# Results for crystals that contain germanium: bulk modulus and shear modulus

Each of the 14 crystals that contain germanium in the table was calculated with PBE in CP2K, and the columns give the resulting bulk modulus and shear modulus.

```
crystal        structure  bulk modulus (GPa)  shear modulus (GPa)
WSiGe               Cmmm              191.62                159.3
NiRuGe2             P2_1              148.30                 64.2
Ta2NbGe6            C222              142.68                102.8
CoGe               P2_13              140.41                 69.4
ZrNiGe      half-Heusler              137.67                 79.3
Ni3PtSiGe3            Pm              136.07                 60.4
Pd2SiGe           P2_1/m              129.20                 49.6
SiGeO4             F-43m              119.85                 40.5
TiVGe4              F222              112.57                 78.3
Si2Ge5C            P-42m               80.57                 57.2
SiGe                R-3m               73.79                 55.7
Si5GeSn2            Pmm2               66.36                 46.0
SiGe7               P3m1               62.56                 47.2
Ge2SeS              R-3m               61.27                 47.1
```

The bulk modulus generally follows the shear modulus: a higher shear modulus mostly comes with a higher bulk modulus. Against this tendency, ZrNiGe combines a higher shear modulus than NiRuGe2 (79.3 GPa against 64.2 GPa) with a bulk modulus that is lower (137.67 GPa against 148.30 GPa). Of all entries, WSiGe has the highest bulk modulus, 191.62 GPa, and Ge2SeS the lowest, 61.27 GPa.